## Elastic constant C44 and minimum direct gap of crystals that contain zirconium

We ran rev-vdW-DF2 calculations in VASP 6.6.1 for 8 crystals that contain zirconium. The table gives the resulting elastic constant C44 and minimum direct gap for each of them.

| crystal | C44 (GPa) | minimum direct gap (eV) |
|---|---|---|
| ZrSO (P3m1) | 12 | 2.10 |
| ZrPbBr6 (P312) | 3 | 2.58 |
| ZrS2 (CdI2 type) | 11 | 1.45 |
| ZrSe2 (CdI2 type) | 13 | 1.00 |
| ZrSeS (P3m1) | 11 | 1.19 |
| ZrHfS4 (P3m1) | 7 | 1.53 |
| ZrSeS (P-3m1) | 12 | 1.16 |
| ZrS2 (P6_3mc) | 7 | 1.48 |

Of all crystals here, ZrPbBr6 comes out with the lowest elastic constant C44, 3 GPa. At the other end is ZrSe2, with 13 GPa. Crystals with a larger minimum direct gap mostly have a lower elastic constant C44.

An exception: ZrSO has a minimum direct gap of 2.10 eV and ZrS2 (CdI2 type) one of 1.45 eV, so the minimum direct gap of ZrSO is larger. Even so, the elastic constant C44 of ZrSO (12 GPa) is higher than that of ZrS2 (CdI2 type) (11 GPa). Averaged over the 3 crystals that contain selenium, the elastic constant C44 is 12 GPa. For the remaining crystals the mean is 8 GPa.